### Point defects in crystals that contain lanthanum: defect formation energy, density of states near the Fermi level and outward shift of the neighbours

The table below has 11 point defects in crystals that contain lanthanum in it. The columns are defect formation energy, density of states near the Fermi level and outward shift of the neighbours. None of it is measured. It all comes from PBEsol runs in the unnamed plane-wave code.

```
crystal	crystal structure	defect	defect formation energy (eV)	DOS within 0.4 eV of the Fermi level (states/eV per atom)	mean outward shift of neighbours (Å)
La3Pt3Bi4	I-43d	La vacancy, cell of 39 atoms	4.567	0.79	0.0
LaCu7O12	Im-3	La-on-Cu antisite (4-fold site), cell of 40 atoms	-5.323	0.45	0.4
La8Pt5Ir	I-4	Ir-on-Pt antisite (site 2 of 2), cell of 28 atoms	0.709	0.82	-0.1
LaIr3Ge2	P6/mmm	Ge vacancy, cell of 35 atoms	2.459	0.42	0.0
LaSn3	Cu3Au type	La vacancy, cell of 31 atoms	2.714	0.51	-0.1
LaMgGa	P-62m	Mg-on-La antisite, cell of 27 atoms	1.078	0.51	0.0
LaScPd6	P4/mmm	Sc-on-La antisite, cell of 32 atoms	-0.196	0.58	-0.1
LaAl2Ge2	P-3m1	La vacancy, −1.5% biaxial strain in the (0001) plane, cell of 44 atoms	2.902	0.32	-0.1
La2InNi2	P4/mbm	Ni-on-In antisite, cell of 30 atoms	1.399	0.71	-0.1
La2Ni2Sn	P4/mbm	La vacancy, cell of 29 atoms	3.508	0.72	0.0
La4InTe3	I4/mmm	Te vacancy (site 1 of 2), cell of 31 atoms	4.287	0.61	0.0
```

Sort by the density of states near the Fermi level and look at the defect formation energy. It jumps around. No clear relation. Which crystal has the highest defect formation energy? That's the La vacancy in La3Pt3Bi4, at 4.567 eV. The lowest belongs to the La-on-Cu antisite in LaCu7O12, at -5.323 eV. We treat neutral defects only. Atoms are exchanged with the pure elements when we compute the energies.